For each of 10 crystals that contain lanthanum, the table shows the band gap and formation energy. These figures were computed with SCAN, using VASP 6.6.1.

| crystal | structure | band gap (eV) | formation energy (eV/atom) |
|---|---|---|---|
| KLaZr2O6 | Pmm2 | 3.78 | -3.5817 |
| LaYF6 | P2/m | 7.72 | -4.4339 |
| LaLuMgO4 | I4mm | 3.36 | -3.4402 |
| BaLaTiAlO6 | F-43m | 3.23 | -3.5558 |
| LaMg3 | Fm-3m | 0.00 | -0.1444 |
| LaMgScO4 | I4mm | 3.22 | -3.3436 |
| Li2LaIn | Heusler | 0.00 | -0.4387 |
| LaNbO4 | Cmmm | 2.41 | -3.2387 |
| LaScAl2O6 | P-3m1 | 3.94 | -3.4673 |
| LaLuO3 | R-3c | 4.48 | -3.8254 |

At one end of the formation energy column stands LaMg3 with -0.1444 eV/atom. At the other end stands LaYF6 with -4.4339 eV/atom. Crystals with a larger band gap tend to have a lower formation energy. Not every crystal fits. LaLuMgO4 has the larger band gap (3.36 eV, against 3.23 eV for BaLaTiAlO6) but the higher formation energy (-3.4402 eV/atom, against -3.5558 eV/atom). Of the crystals listed, 7 contain oxygen. Their mean formation energy is -3.4932 eV/atom, while the remaining crystals average -1.6723 eV/atom.